We calculated distance to the site's neighbours and substitution energy for 14 point defects in crystals that contain cadmium with PBE, using the unnamed plane-wave code, and put the results in the table below.

```json
[
  {"crystal": "Zn3CdO4", "crystal structure": "Cm", "defect": "Y-doped, cell of 32 atoms", "mean distance to neighbours (Å)": 2.168, "substitution energy (eV)": -4.236},
  {"crystal": "CdS", "crystal structure": "wurtzite", "defect": "Ag-doped, cell of 36 atoms", "mean distance to neighbours (Å)": 2.540, "substitution energy (eV)": 2.079},
  {"crystal": "MgZn2Cd2S5", "crystal structure": "R3m", "defect": "Se-doped, cell of 40 atoms", "mean distance to neighbours (Å)": 2.518, "substitution energy (eV)": 0.417},
  {"crystal": "Zn3Cd3Se2S4", "crystal structure": "P3m1", "defect": "P-doped, cell of 36 atoms", "mean distance to neighbours (Å)": 2.455, "substitution energy (eV)": 2.238},
  {"crystal": "Mg4CdO5", "crystal structure": "I4/m", "defect": "B-doped, cell of 40 atoms", "mean distance to neighbours (Å)": 2.033, "substitution energy (eV)": 0.100},
  {"crystal": "Cd3Hg2Se2S3", "crystal structure": "R3m", "defect": "P-doped, cell of 40 atoms", "mean distance to neighbours (Å)": 2.522, "substitution energy (eV)": 2.109},
  {"crystal": "Cd5Te4Se", "crystal structure": "R3m", "defect": "As-doped, cell of 40 atoms", "mean distance to neighbours (Å)": 2.631, "substitution energy (eV)": 1.453},
  {"crystal": "Cd3As2", "crystal structure": "P4_2/nmc", "defect": "P-doped, cell of 40 atoms", "mean distance to neighbours (Å)": 2.573, "substitution energy (eV)": 0.059},
  {"crystal": "CdBr2", "crystal structure": "–", "defect": "Au-doped, sheet, cell of 36 atoms", "mean distance to neighbours (Å)": 2.839, "substitution energy (eV)": 2.625},
  {"crystal": "Cd2TeSe", "crystal structure": "R3m", "defect": "I-doped, −1.2% biaxial strain in the (0001) plane, cell of 28 atoms", "mean distance to neighbours (Å)": 3.059, "substitution energy (eV)": 0.371},
  {"crystal": "MgCdPI", "crystal structure": "P3m1", "defect": "As-doped, −1% biaxial strain in the (0001) plane, cell of 36 atoms", "mean distance to neighbours (Å)": 2.565, "substitution energy (eV)": 0.096},
  {"crystal": "Zn2In2CdO6", "crystal structure": "R3m", "defect": "Au-doped, cell of 44 atoms", "mean distance to neighbours (Å)": 2.230, "substitution energy (eV)": 4.040},
  {"crystal": "ZnCd2HgSe4", "crystal structure": "Cm", "defect": "Ag-doped, cell of 32 atoms", "mean distance to neighbours (Å)": 2.653, "substitution energy (eV)": 0.801},
  {"crystal": "Zn5CdO6", "crystal structure": "P3m1", "defect": "Fe-doped, cell of 36 atoms", "mean distance to neighbours (Å)": 1.946, "substitution energy (eV)": 0.769}
]
```

Of all the crystals listed, I-doped Cd2TeSe comes out with the largest distance to the site's neighbours, 3.059 Å, while Fe-doped Zn5CdO6 has the smallest, 1.946 Å. Sorting by substitution energy doesn't put distance to the site's neighbours in any recognisable order here. Of the crystals listed, 4 contain oxygen. Their distance to the site's neighbours averages 2.094 Å, against 2.635 Å for the remaining ones. The defect energies are for neutral defects, with atoms exchanged with the pure elements.